For 9 crystals of space group Pnma, the maximum atomic spin moment and band gap on the k-point mesh were calculated with r2SCAN using VASP. The results are given in the table below. Before the properties were calculated, each structure had been relaxed at the PBE+U level. Zero stands for any gap under 0.1 eV. The values of mean atomic mass were taken from the formulas and were not part of the computed results.

| crystal | max. spin moment of an atom (μB) | mean atomic mass (u) | gap on the k-point mesh (eV) |
|---|---|---|---|
| YCrO3 | 2.79 | 37.78 | 2.43 |
| VTl2O3 | 1.02 | 84.62 | 0.55 |
| LiMnAsO4 | 4.57 | 28.69 | 1.87 |
| ScNiO3 | 1.82 | 30.33 | 0.00 |
| MnSiPbO4 | 4.56 | 50.60 | 2.73 |
| RbNa2FeO3 | 3.85 | 33.61 | 2.50 |
| LiNiNO4 | 1.66 | 20.52 | 0.42 |
| RbCrPbO4 | 0.97 | 58.38 | 0.19 |
| MnNiSiO4 | 4.54 | 29.39 | 1.85 |

On the whole, the maximum atomic spin moment and the band gap on the k-point mesh rose together: crystals whose maximum atomic spin moment was larger mostly also had a larger band gap on the k-point mesh. For LiMnAsO4 and RbNa2FeO3, the relation was reversed: LiMnAsO4 had the larger maximum atomic spin moment (4.57 μB, compared with 3.85 μB), yet its band gap on the k-point mesh (1.87 eV) was smaller than that of RbNa2FeO3 (2.50 eV). The band gap on the k-point mesh was largest for MnSiPbO4 (2.73 eV) and smallest for ScNiO3 (0.00 eV).